Using PBEsol in SIESTA 5.4.2, we obtained the band gap and volume per atom of 10 crystals that contain potassium. The table shows them. The column for mean atomic mass is derived from the formula rather than calculated. PBEsol band gaps are usually lower than experimental ones.

```
crystal   structure  band gap (eV)  mean atomic mass (u)  volume per atom (Å³)
KPtS6I         P312            0.0                    61                 27.16
K2NaP        P6_3mc            0.3                    33                 31.15
K2NaAs     P6_3/mmc            0.3                    44                 31.81
K4ZnAsP         R3m            0.9                    47                 34.50
K2PtCl6      P4/mnc            1.5                    54                 25.00
KAuF6          R-3m            1.8                    44                 15.08
K2ZrZnO4      F-43m            2.0                    37                 21.96
K2PdF6        Fm-3m            2.1                    33                 15.27
KGaS2         I-42d            2.6                    43                 24.78
KScHf2O6      I-42m            3.2                    54                 12.48
```

Volume per atom and band gap mostly run in opposite directions. A larger volume per atom usually comes with a smaller band gap. An exception is K4ZnAsP. Its volume per atom of 34.50 Å³ is larger than the 27.16 Å³ of KPtS6I. Its band gap of 0.9 eV is larger than the 0.0 eV of KPtS6I. The volume per atom ranges from 12.48 Å³ for KScHf2O6 to 34.50 Å³ for K4ZnAsP.